Calculated net spin moment per atom, volume per atom and formation energy for crystals that contain iron

This file covers 18 crystals that contain iron. Their net spin moment per atom, volume per atom and formation energy are results of calculations with PBE in VASP 6.6.1, not measured values. Mean atomic masses are derived from the formulas and do not depend on the calculations.

| crystal | structure | mean atomic mass (u) | net moment per atom (μB) | volume per atom (Å³) | formation energy (eV/atom) |
|---|---|---|---|---|---|
| Ta3Al2FeB | Fd-3m | 94.78 | 0.00 | 14.30 | −0.49 |
| LiFeSnO4 | I-4m2 | 35.07 | 0.00 | 11.62 | −1.56 |
| Hf9Fe3WP | P6_3/mmc | 142.05 | 0.00 | 18.47 | −0.28 |
| CaFeO2 | Pmmm | 31.98 | 0.00 | 12.02 | −1.79 |
| Zr6Al16Fe7 | Fm-3m | 47.24 | 0.05 | 15.32 | −0.45 |
| V4Mn3Fe5 | P6_3/mmc | 53.98 | 0.09 | 11.66 | −0.07 |
| Ti3Fe5B2 | P4/mbm | 44.44 | 0.10 | 10.84 | −0.49 |
| Al2FeBi3O9 | P4/mmm | 58.72 | 0.16 | 11.07 | −1.68 |
| VFeCoSi | F-43m | 48.45 | 0.49 | 11.27 | −0.48 |
| SrFe5P3 | Cmcm | 51.09 | 0.58 | 13.70 | −0.57 |
| Ga2FeCo3Mo2 | Pn-3m | 70.50 | 0.60 | 12.76 | −0.07 |
| Fe2NiC2 | Pnnm | 38.88 | 0.64 | 8.80 | 0.35 |
| Y3Al2Fe6 | Im-3m | 59.61 | 0.93 | 16.64 | −0.18 |
| Fe3Se2S | P6_3/mmc | 59.59 | 1.17 | 15.35 | −0.12 |
| MnInFe2Cu2 | Cmc2_1 | 68.09 | 1.38 | 13.99 | 0.23 |
| Y2Al2Fe15 | R-3m | 56.29 | 1.46 | 13.30 | −0.10 |
| Fe4Co3Pd | Cmmm | 63.32 | 2.12 | 12.14 | −0.01 |
| MnFeCo2 | P4/mmm | 57.16 | 2.24 | 11.66 | −0.06 |

Of the crystals listed, 4 contain cobalt. Their mean net spin moment per atom is 1.36 μB, against 0.47 μB for the remainder. A higher formation energy goes, for most of the crystals, with a larger net spin moment per atom. One case that departs from this is Hf9Fe3WP, whose formation energy of −0.28 eV/atom exceeds the −1.68 eV/atom of Al2FeBi3O9, while its net spin moment per atom of 0.00 μB is smaller than the 0.16 μB of Al2FeBi3O9. A further exception concerns Zr6Al16Fe7 and SrFe5P3. Zr6Al16Fe7 has the higher formation energy (−0.45 eV/atom against −0.57 eV/atom), yet its net spin moment per atom is smaller (0.05 μB against 0.58 μB). Not every crystal listed here has necessarily been made, and calculations of this kind cannot establish whether it can be. Some are known only on paper.